What follows is a table of 20 films that contain vanadium with their density of states near the Fermi level and mean nearest-neighbour distance, each value calculated with r2SCAN in the unnamed code.

| crystal | crystal structure | film | DOS within 0.2 eV of the Fermi level (states/eV per atom) | mean nearest-neighbour distance (Å) |
|---|---|---|---|---|
| VW3(010) | Cmmm | 4.4 Å | 1.211 | 2.574 |
| VRh8(100) | – | 8 Å, Rh at the surface | 1.115 | 2.571 |
| V8N(100) | P4_2/mnm | 12.9 Å | 1.042 | 2.200 |
| V4Pd5(001) | – | 7 Å, Pd at the surface | 0.950 | 2.514 |
| V2In(110) | I4/mmm | 11.2 Å | 0.925 | 2.518 |
| V2CoRhGe2(100) | Pmn2_1 | 7.4 Å | 0.869 | 2.324 |
| V2AlC(10-10) | P6_3/mmc | 7.5 Å | 0.802 | 2.145 |
| HfVN2(001) | Pmmn | 5.1 Å | 0.729 | 2.093 |
| Ti3Ta2VC3(11-20) | – | 9 Å, V at the surface | 0.727 | 2.050 |
| V3GeN(110) | Cmcm | 5.7 Å | 0.698 | 2.005 |
| VMo4Si2Ge(101) | I4/mcm | 8.6 Å | 0.695 | 2.520 |
| V3Al2WC2(11-20) | P3m1 | 5.8 Å | 0.664 | 2.133 |
| TaNb3V2C6(100) | C2/m | 4.6 Å | 0.626 | 2.090 |
| TiV2C2(11-20) | R-3m | 5.9 Å | 0.553 | 1.954 |
| Ta2VC3(010) | Immm | 6.5 Å | 0.440 | 2.106 |
| HfNb2VC4(11-20) | R3m | 7.9 Å | 0.377 | 2.088 |
| TiVC2(110) | P4/mmm | 16.8 Å | 0.361 | 2.072 |
| VB2(10-11) | P6/mmm | 15.6 Å | 0.354 | 1.889 |
| V4SeO7(110) | – | 13 Å, Se at the surface | 0.341 | 1.916 |
| VO2(110) | P4_2/mnm | 12.8 Å | 0.291 | 1.828 |

The density of states near the Fermi level follows the mean nearest-neighbour distance fairly well, in the sense that crystals whose mean nearest-neighbour distance is larger mostly have a higher density of states near the Fermi level too. An example that does not follow the pattern is Ta2VC3(010), whose mean nearest-neighbour distance of 2.106 Å exceeds the 2.050 Å of Ti3Ta2VC3(11-20), while the density of states near the Fermi level of Ta2VC3(010) (0.440 states/eV per atom) is lower than that of Ti3Ta2VC3(11-20) (0.727 states/eV per atom). VMo4Si2Ge(101) is likewise out of line when set next to V8N(100). It has the larger mean nearest-neighbour distance of the two (2.520 Å, against 2.200 Å for V8N(100)), while its density of states near the Fermi level of 0.695 states/eV per atom is lower than the 1.042 states/eV per atom found for V8N(100). No crystal in the table has a density of states near the Fermi level above that of VW3(010), which is 1.211 states/eV per atom, or below that of VO2(110), which is 0.291 states/eV per atom.